Given: the net spin moments per atom of 7 crystals of space group P-6m2 that contain oxygen, as calculated with PBE in Quantum ESPRESSO. Structures: relaxed with PBEsol before the calculations reported here. The mean atomic mass follows directly from the formula and is not a calculated value.

| crystal | mean atomic mass (u) | net moment per atom (μB) |
|---|---|---|
| Ti2Te2O | 73 | 0.23 |
| Ti2Se2O | 54 | 0.31 |
| Y2MnNiO6 | 39 | 0.38 |
| MnGa2SnO6 | 41 | 0.38 |
| MnGa2PbO6 | 50 | 0.39 |
| MnGa2GeO6 | 36 | 0.44 |
| Y2MnFeO6 | 38 | 0.82 |

Where the mean atomic mass is higher, the net spin moment per atom tends to be smaller. The tendency does not hold for MnGa2PbO6 against Y2MnNiO6. With a mean atomic mass of 50 u against 39 u, MnGa2PbO6 still has a net spin moment per atom of 0.39 μB, which is larger than the 0.38 μB of Y2MnNiO6. Across MnGa2GeO6 0.44 μB, MnGa2SnO6 0.38 μB, MnGa2PbO6 0.39 μB, where one element moves down its group, the net spin moment per atom shows no steady trend. The largest net spin moment per atom belongs to Y2MnFeO6, at 0.82 μB, and the smallest net spin moment per atom to Ti2Te2O, at 0.23 μB.